# Calculated density of states near the Fermi level and surface energy for films with (100) faces that contain ruthenium

The table lists the density of states near the Fermi level and surface energy of 9 films with (100) faces that contain ruthenium, calculated with PBE in GPAW 26.7.0.

| crystal | crystal structure | film | DOS within 0.2 eV of the Fermi level (states/eV per atom) | surface energy (J/m²) |
|---|---|---|---|---|
| BaCuRuAs2(100) | I-4m2 | 4.1 Å | 0.69 | 0.7 |
| PdRuGe2(100) | P2_1 | 14.7 Å | 0.33 | 0.9 |
| LaPdRuSn2(100) | I-4m2 | 6.7 Å | 0.55 | 1.0 |
| Ni2RuSi6(100) | I4/mmm | 7.8 Å | 0.43 | 1.2 |
| NiRuGe2(100) | P2_1 | 14.3 Å | 0.47 | 1.4 |
| Al4CuRu(100) | I422 | 9.0 Å | 0.57 | 1.6 |
| ZrNiRuSi2(100) | I-4m2 | 5.8 Å | 0.79 | 2.3 |
| Rh4Ru3(100) | C2/m | 8.9 Å | 1.41 | 2.6 |
| CoIrRu2(100) | I4/mmm | 3.7 Å | 2.03 | 2.8 |

The highest surface energy in the table belongs to CoIrRu2(100), at 2.8 J/m², and the lowest to BaCuRuAs2(100), at 0.7 J/m². Crystals with a higher surface energy mostly have a higher density of states near the Fermi level as well. The tendency fails for Ni2RuSi6(100) and BaCuRuAs2(100). Although Ni2RuSi6(100) has the higher surface energy, 1.2 J/m² against 0.7 J/m², its density of states near the Fermi level of 0.43 states/eV per atom is lower than the 0.69 states/eV per atom of BaCuRuAs2(100).